In the following table I have gathered the change in volume per atom, substitution energy and maximum gap near the Fermi level of 14 point defects in crystals that contain arsenic, which were obtained from r2SCAN+D3(BJ)-ATM calculations carried out in the unnamed code.

| crystal | crystal structure | defect | change in volume (%) | substitution energy (eV) | max. gap near the Fermi level (eV) |
|---|---|---|---|---|---|
| GaAs | zinc blende | Sb-doped, cell of 32 atoms | 3.0 | 2.839 | 0.42 |
| Al2GaInAsP3 | Cm | Cd-doped, cell of 48 atoms | 0.8 | 2.073 | 1.53 |
| BiAs2S4 | P1 | Te-doped, cell of 28 atoms | 2.0 | 0.765 | 0.71 |
| CdSiAs2 | I-42d | Ga-doped, cell of 40 atoms | -0.2 | 0.918 | 0.95 |
| Ga3AlAs4 | P-4m2 | Ge-doped, +1% biaxial strain in the (001) plane, cell of 32 atoms | 0.4 | 1.580 | 0.76 |
| Al5In2As4P3 | R3m | Te-doped, cell of 42 atoms | 1.5 | 1.570 | 1.38 |
| In6As5P | P3m1 | C-doped, cell of 48 atoms | -2.3 | 3.445 | 0.24 |
| Al2InAsP2 | P3m1 | Si-doped, cell of 54 atoms | 0.0 | 2.382 | 1.53 |
| AlAs | zinc blende | Bi-doped, cell of 54 atoms | 1.3 | 1.787 | 1.62 |
| Ga4AsP3 | Amm2 | Ge-doped, cell of 32 atoms | 0.4 | 1.886 | 1.33 |
| In6AsP5 | C222 | Mg-doped, cell of 24 atoms | -0.6 | 0.283 | 1.06 |
| BeSnAsP | Cc | B-doped, cell of 32 atoms | -1.4 | 1.772 | 0.63 |
| Al4SbAsP2 | R3m | Te-doped, cell of 32 atoms | -0.5 | 0.226 | 0.86 |
| Sb2AsS2 | C2/m | Al-doped, cell of 30 atoms | -0.6 | 0.684 | 0.34 |

The change in volume per atom does not follow the substitution energy in any obvious pattern across this set of crystals. With a substitution energy of 1.787 eV, Bi-doped AlAs is very close to B-doped BeSnAsP at 1.772 eV, yet the change in volume per atom of Bi-doped AlAs is 1.3 % compared with -1.4 % for B-doped BeSnAsP.

All defects considered here are neutral, and their energies refer to atoms exchanged with the pure elements.